### How crystals that contain fluorine differ in maximum atomic spin moments

For 7 crystals that contain fluorine, the maximum atomic spin moments shown below come from calculations with PBE+U, run in VASP. Unlike the other columns, the mean atomic mass needs no calculation, since the formula alone fixes it.

\begin{tabular}{lrrr}
\hline
crystal & structure & mean atomic mass (u) & max. spin moment of an atom (μB) \\
\hline
V2CrTlF11 & C2/m & 37.8 & 2.9 \\
Na2CoNiF6 & C2 & 27.8 & 2.8 \\
Rb3Fe2CoF9 & P4/mmm & 39.9 & 3.8 \\
NiAg2F5 & C2/c & 46.2 & 1.8 \\
VPO4F & C2/c & 23.6 & 1.0 \\
Cs4MnCu3F12 & Im-3m & 50.3 & 4.5 \\
NiB2O4F & P3\_2 & 20.4 & 1.7 \\
\hline
\end{tabular}

Cs4MnCu3F12 tops the list for maximum atomic spin moment with 4.5 μB, while VPO4F comes last with 1.0 μB. By and large, the higher the mean atomic mass, the larger the maximum atomic spin moment. Not every pair fits. With a mean atomic mass of 46.2 u, NiAg2F5 is ahead of V2CrTlF11 at 37.8 u, but its maximum atomic spin moment of 1.8 μB is smaller than the 2.9 μB of V2CrTlF11.